Calculated maximum zone-centre phonon frequency without LO shift and refractive index of crystals of two elements

We report calculated maximum zone-centre phonon frequency without LO shift and refractive index for 7 crystals of two elements. Calculations used PBEsol in the unnamed code.

```
crystal               max. phonon at Γ, no LO shift (cm⁻¹)  long-wavelength refractive index
HfO2 (Pbca)                                          784.4                               2.1
GaS (Pnnm)                                           389.4                               2.7
CaF2 (P-62m)                                         423.9                               1.6
Hf3N4 (I-43d)                                        785.8                               2.6
Li2Te (antifluorite)                                 305.2                               2.3
AlSe (Pnnm)                                          430.4                               2.6
ZrO2 (Pca2_1)                                        711.1                               2.4
```

The refractive index of GaS, 2.7, is the maximum of the set. The minimum, 1.6, belongs to CaF2. Refractive index varies independently of maximum zone-centre phonon frequency without LO shift across the listed crystals, as far as the table shows. For HfO2 and Hf3N4, maximum zone-centre phonon frequency without LO shift agrees closely (784.4 cm⁻¹ against 785.8 cm⁻¹), but refractive index does not (2.1 against 2.6).